**Calculated density and mean nearest-neighbour distance for crystals of four elements**

We calculate the density and mean nearest-neighbour distance of 17 crystals of four elements with PET-OMAD-S, using UPET, and collect the results below. The mean atomic mass does not come from the calculations. It follows directly from the formula.

```
crystal,structure,mean atomic mass (u),density (g/cm³),mean nearest-neighbour distance (Å)
MgPbTeSe,P3m1,109.5,5.279,2.7654
MgZn2Cd2Te5,Imm2,101.8,5.370,2.7068
Ga5In2Sb5As2,Cm,95.5,5.599,2.5849
CaZn2SbP,Pmmm,64.7,4.857,2.5796
Al2Ga2Sb3P,P-4m2,73.7,4.620,2.5606
GaAgTeSe,Cc,96.0,5.903,2.5240
GaInSbP,Cm,84.3,5.230,2.5036
ZrTi2MoSi4,Pm,49.4,5.486,2.4955
AlGa4InAs6,Cm,72.5,5.099,2.4635
In4PIO4,C2/m,68.1,5.999,2.2634
Ba2TiSnO6,P4/mmm,53.7,6.707,2.1641
BaSrTi2O6,R-3m,41.7,5.687,2.1226
V6Cu2CO,P4/mmm,46.1,6.616,2.0886
Ti3VC2N2,R3m,30.8,5.494,2.0855
ZnIn2SnO6,P-6m2,51.0,6.681,2.0372
K2TiWO6,R3m,40.6,5.566,2.0232
GaIn2BN4,Cm,45.8,6.369,1.7981
```

At 2.7654 Å, the mean nearest-neighbour distance of MgPbTeSe is the largest in the set. GaIn2BN4 has the smallest, 1.7981 Å. In general, where the mean nearest-neighbour distance is larger, the mean atomic mass is higher too. The trend fails for CaZn2SbP against GaInSbP: CaZn2SbP leads in mean nearest-neighbour distance (2.5796 Å against 2.5036 Å), but its mean atomic mass is lower (64.7 u against 84.3 u). ZnIn2SnO6 and BaSrTi2O6 form another counterexample. BaSrTi2O6 carries the larger mean nearest-neighbour distance of the two, 2.1226 Å to 2.0372 Å, yet BaSrTi2O6 ends up with a lower mean atomic mass, 41.7 u versus 51.0 u.